**A comparison of minimum direct gap and mean nearest-neighbour distance across crystals that contain titanium**

For this report I calculated the minimum direct gap and mean nearest-neighbour distance of 11 crystals that contain titanium, using PBE in SIESTA 5.4.2, and the results are gathered in the table below. Unlike the other columns, the mean atomic mass comes straight from the formula rather than from the calculations.

```
crystal,structure,minimum direct gap (eV),mean nearest-neighbour distance (Å),mean atomic mass (u)
Li2TiF6,P4_2/mnm,4.41,1.925,20
HfTiO4,Pmn2_1,3.42,1.900,48
ZrHf2TiO8,C222,2.90,2.022,52
CaTiO3,P4mm,2.88,1.978,27
Ba2HfTiO6,Fm-3m,2.36,2.197,60
CaTiO3,cubic perovskite,2.34,2.105,27
Sr3ZrTi2O9,P4/mmm,2.11,2.146,40
BaSr2Ti3O9,P4/mmm,2.08,2.136,40
RbScTi2O6,I-42m,1.88,2.078,32
Ti3NiPt2Ge3,I-4m2,0.77,2.534,90
Cs4TiSnI12,R-3m,0.30,3.150,123
```

Of the crystals in the table, Li2TiF6 has the largest minimum direct gap (4.41 eV) and Cs4TiSnI12 has the smallest minimum direct gap (0.30 eV). On the whole, crystals with a larger mean nearest-neighbour distance have a smaller minimum direct gap, although the pattern is not perfect. Ba2HfTiO6 and RbScTi2O6 are a case where the tendency fails, since Ba2HfTiO6 has the larger mean nearest-neighbour distance (2.197 Å compared with 2.078 Å) but a minimum direct gap that is larger (2.36 eV compared with 1.88 eV).